The mean nearest-neighbour distance and density in this table belong to 19 crystals of two elements and result from calculations with PET-OMat-S in UPET. Note the difference in origin: the calculations give the other values, while the formula gives the mean atomic mass.

```
crystal     structure  mean nearest-neighbour distance (Å)  mean atomic mass (u)  density (g/cm³)
PrMg2        I4_1/amd                                3.256                  63.2            3.811
HfNb             R-3m                                3.050                 135.7           10.982
CaBr2            Pnnm                                2.917                  66.6            3.212
PtBi2            Pa-3                                2.826                 204.3           12.738
NbTe        NiAs type                                2.825                 110.3            7.588
TiAl3      Cu3Au type                                2.814                  32.2            3.395
TiPd3        P6_3/mmc                                2.774                  91.8           10.093
Zr3Ga2         P4/mbm                                2.725                  82.6            6.826
NbRu             Cmmm                                2.668                  97.0            9.990
Si2Sn3             Cm                                2.596                  82.5            4.626
YFe3             R-3m                                2.571                  64.1            7.073
HfMn2        P6_3/mmc                                2.565                  96.1           11.383
Co5Pd3          P-6m2                                2.525                  76.7           10.010
Si5Sn3             Cm                                2.495                  62.1            4.037
SbF3            Fm-3m                                2.455                  44.7            6.516
MnFe7            P2/m                                2.434                  55.7            8.211
V2Ni     antifluorite                                2.418                  53.5            6.124
MoN       zinc blende                                2.011                  55.0            7.290
Si3C               R3                                1.959                  24.1            2.691
```

The density is highest for PtBi2, at 12.738 g/cm³, and lowest for Si3C, at 2.691 g/cm³. As the density rises, the mean atomic mass tends to rise too. SbF3 and CaBr2 go against the tendency. The density of SbF3 is higher (6.516 g/cm³, compared with 3.212 g/cm³), and still its mean atomic mass is lower: 44.7 u compared with 66.6 u. The volume per atom decides the comparison here. It reaches 34.447 Å³ in CaBr2 but only 11.388 Å³ in SbF3, so CaBr2 ends up less dense even with its heavier atoms. Compare MnFe7 and Si2Sn3 as well. Of the two, MnFe7 shows the higher density, 8.211 g/cm³ against 4.626 g/cm³, and still its mean atomic mass of 55.7 u is lower than the 82.5 u of Si2Sn3. Si2Sn3 carries the heavier atoms, yet MnFe7 is the denser crystal. This follows from the space each atom takes: 29.601 Å³ in Si2Sn3 against 11.271 Å³ in MnFe7. The 3 crystals that contain silicon have a mean density of 3.785 g/cm³. The others average 7.828 g/cm³.